For 7 crystals of space group C222_1 we tabulate the density, formation energy and lattice parameter a. These are computed results, obtained with SevenNet-0+D3(BJ) using SevenNet. The column of mean atomic masses needs no calculation, since it comes straight from the formula.

```
crystal    density (g/cm³)  formation energy (eV/atom)  a (Å)  mean atomic mass (u)
Li2AlGaO4              3.3                      -2.464   7.38                    22
SiGeO4                 3.2                      -2.260   7.01                    27
SnSiO4                 3.7                      -2.118   7.15                    35
SiCO4                  2.8                      -1.887   6.25                    17
Li2HgGeO4              5.7                      -1.616   7.57                    44
MgZn2S3                3.4                      -1.071   5.48                    42
AlGa2Sb3               5.1                      -0.092   6.15                    89
```

There is a tendency, rather than a strict rule, for a higher density to accompany a higher mean atomic mass. The trend does not hold for Li2AlGaO4 and SiGeO4. Although the density of Li2AlGaO4 is higher (3.3 g/cm³ against 3.2 g/cm³), its mean atomic mass of 22 u is lower than the 27 u of SiGeO4. Averaged over the 3 crystals that contain silicon, the density is 3.2 g/cm³. For the remaining crystals it is 4.4 g/cm³.